Reading a table of defect formation energy and density of states near the Fermi level for tungsten vacancies

We calculated the defect formation energy and density of states near the Fermi level of 14 tungsten vacancies with PBEsol, running the calculations in VASP 6.6.1. The table gathers the results.

```
crystal   crystal structure                                                    defect  defect formation energy (eV)  DOS within 0.4 eV of the Fermi level (states/eV per atom)
WMoC2                  Pmm2                               W vacancy, cell of 31 atoms                         6.597                                                       0.31
Nb2W3Mo2                R3m  W vacancy (next to 4 Mo, 4 Nb and 6 W), cell of 27 atoms                         3.672                                                       0.60
W4MoSi10               Immm                 W vacancy (site 1 of 2), cell of 29 atoms                         3.498                                                       0.17
W3MoSi8                P2/m                 W vacancy (site 1 of 2), cell of 23 atoms                         3.333                                                       0.15
ReW3                  Pm-3n                               W vacancy, cell of 31 atoms                         2.915                                                       0.63
NiW                  P4/mmm                               W vacancy, cell of 31 atoms                         1.958                                                       0.87
TiW               CsCl type                               W vacancy, cell of 31 atoms                         1.925                                                       1.40
TaNbW2C4               P3m1                 W vacancy (site 1 of 2), cell of 31 atoms                         1.638                                                       0.23
Ir3W               P6_3/mmc                               W vacancy, cell of 23 atoms                         1.598                                                       0.56
WS3                    Imma                               W vacancy, cell of 31 atoms                         1.333                                                       0.53
Al5CuWMo             P4/mmm                               W vacancy, cell of 31 atoms                         1.328                                                       0.26
WP                   I4_1md                               W vacancy, cell of 35 atoms                         0.373                                                       0.43
TiWCS                 P-6m2                               W vacancy, cell of 31 atoms                         0.159                                                       0.42
TaWN2                  Pmm2                               W vacancy, cell of 31 atoms                        -1.815                                                       0.23
```

The highest density of states near the Fermi level belongs to the W vacancy in TiW (1.40 states/eV per atom), the lowest to the W vacancy in W3MoSi8 (0.15 states/eV per atom). If you look for a link between defect formation energy and density of states near the Fermi level here, you will not find a clear one. The defects here are neutral, and their energies are for atoms exchanged with the pure elements.